Density and entropy at 298 K in a set of crystals that contain platinum

The table lists the density and entropy at 298 K of 10 crystals that contain platinum, calculated with PET-OMAD-S in UPET.

```
crystal              density (g/cm³)  entropy at 298 K (J/(K·mol of atoms))
Be5Pt (F-43m)                    7.6                                     14
LiPt (WC type)                  12.5                                     28
Li2InPt (F-43m)                  8.6                                     32
K2PtC2 (P-3m1)                   4.2                                     34
Cu3Pt (Cu3Au type)              13.0                                     35
Pd3Pt (Cu3Au type)              14.6                                     36
LiPt2 (cubic Laves)             13.3                                     36
Cu2Pt (cubic Laves)             14.4                                     37
YPt3 (Cu3Au type)               16.7                                     39
AgPt (P-3m1)                    16.1                                     40
```

AgPt has the highest entropy at 298 K in the table, 40 J/(K·mol of atoms), and Be5Pt has the lowest, 14 J/(K·mol of atoms). Crystals with a higher density mostly have a higher entropy at 298 K as well. An exception is LiPt, whose density of 12.5 g/cm³ is higher than that of K2PtC2 (4.2 g/cm³), while its entropy at 298 K, 28 J/(K·mol of atoms), is lower than that of K2PtC2, 34 J/(K·mol of atoms).